Computed effective electron mass, transverse speed of sound and longitudinal speed of sound for crystals that contain selenium

What the table holds is the effective electron mass, transverse speed of sound and longitudinal speed of sound of 12 crystals that contain selenium, and every value comes from a PBEsol calculation run in the unnamed plane-wave code.

```
crystal      structure  electron mass (mₑ)  transverse speed of sound (km/s)  longitudinal speed of sound (km/s)
RbSeCF3         P2_1/c               0.475                               1.1                                2.16
GaCuSiSe4          I-4               0.176                               2.3                                3.96
ZnAlGaSe4          I-4               0.157                               2.3                                3.99
Y2Se3             Immm               0.383                               2.3                                4.00
ScCuSe2          I-42d               1.075                               1.4                                4.06
Zn4TeSe3          P3m1               0.087                               2.2                                4.17
Li2Ga2SeS3          C2               0.305                               2.5                                4.65
GaCuSeS             Cc               0.079                               2.6                                4.93
Zn2AlAgSeS3         Cm               0.166                               2.5                                4.97
Mg2Zn3SeS4       I-4m2               0.188                               2.6                                5.27
Be3CdSeS3          R3m               0.389                               3.3                                5.89
TeSeO6             R-3               0.444                               4.4                                6.70
```

- As a rough rule in this table, a higher transverse speed of sound goes along with a higher longitudinal speed of sound, with some exceptions.
- Take GaCuSiSe4 and ScCuSe2, though. The transverse speed of sound of GaCuSiSe4 is higher, 2.3 km/s to 1.4 km/s, but its longitudinal speed of sound, at 3.96 km/s, is lower than the 4.06 km/s of ScCuSe2.
- On average, the 5 crystals that contain sulfur come to a longitudinal speed of sound of 5.14 km/s, while the remaining crystals average 4.15 km/s.